Crystals of space group R3m that contain nitrogen: calculated density and lattice parameter a

For 13 crystals of space group R3m that contain nitrogen, the density and lattice parameter a were calculated with SevenNet-0+D3(BJ) using SevenNet 0.13.0, and the results are given below. Unlike the other columns, the mean atomic mass comes directly from the formula, not from the calculations.

| crystal | density (g/cm³) | mean atomic mass (u) | a (Å) |
|---|---|---|---|
| AgAsNF | 6.9 | 54 | 3.011 |
| GaInN2 | 6.5 | 53 | 3.370 |
| Ga3In2N5 | 6.4 | 51 | 3.329 |
| ZnSnN2 | 6.4 | 53 | 3.387 |
| Y2ScInN4 | 6.2 | 49 | 3.358 |
| AlGaIn2N4 | 6.0 | 48 | 3.333 |
| ZnGeN2 | 5.9 | 42 | 3.193 |
| AlGa4N5 | 5.5 | 38 | 3.172 |
| MgSnN2 | 5.0 | 43 | 3.410 |
| NbSbN2Cl2 | 4.9 | 52 | 3.598 |
| ZnSiN2 | 4.8 | 30 | 3.053 |
| GaAlN2 | 4.7 | 31 | 3.141 |
| ScAlN2 | 3.4 | 25 | 3.223 |

Of all entries, AgAsNF has the highest density, 6.9 g/cm³, and ScAlN2 the lowest, 3.4 g/cm³. Crystals with a higher density mostly have a higher mean atomic mass as well, though not without exception. AlGaIn2N4 has a higher density than NbSbN2Cl2 (6.0 g/cm³ against 4.9 g/cm³), yet its mean atomic mass is lower: 48 u against 52 u. The heavier atoms of NbSbN2Cl2 do not make it the denser crystal, because they take up more room (17.88 Å³ per atom against 13.28 Å³ for AlGaIn2N4). Since density is mean atomic mass over volume per atom, this difference in volume decides the comparison. The series ZnSiN2 4.8 g/cm³, ZnGeN2 5.9 g/cm³, ZnSnN2 6.4 g/cm³ changes only one element, down its group, and the density increases each time. For the 4 crystals that contain indium, the mean density comes to 6.3 g/cm³. The remaining crystals average 5.3 g/cm³.